# Values of effective hole mass, band gap and effective electron mass across crystals that contain boron

Using GPAW at the LDA level, we calculated the effective hole mass, band gap and effective electron mass of 7 crystals that contain boron. The table summarizes the results. The structures used here were obtained from an earlier relaxation with r2SCAN.

```
crystal              hole mass (mₑ)  band gap (eV)  electron mass (mₑ)
GaB5As6 (Pmm2)                 0.28          0.307                0.29
GaBP2 (R3m)                    0.26          0.404                0.31
B2PN (P-4m2)                   0.32          1.135                0.33
Ca2LiMg2B3N6 (Fmmm)            0.81          1.928                0.39
AlBP2 (P3m1)                   0.43          0.462                0.42
AlGaInBP4 (Pm)                 0.24          0.598                0.50
ZrBN2Cl (I-4m2)                1.07          2.502                1.23
```

A larger band gap mostly goes with a larger effective electron mass. B2PN departs from this trend: its band gap of 1.135 eV exceeds the 0.462 eV of AlBP2, yet its effective electron mass of 0.33 mₑ is smaller than the 0.42 mₑ of AlBP2. ZrBN2Cl has the largest band gap in the table at 2.502 eV, while GaB5As6 has the smallest at 0.307 eV. The 3 crystals that contain nitrogen have a mean band gap of 1.855 eV, the others one of 0.443 eV.

Measured band gaps are typically larger than those obtained with LDA. Not all of these crystals are known to be synthesisable, and calculations alone cannot settle the question. Some exist only on paper.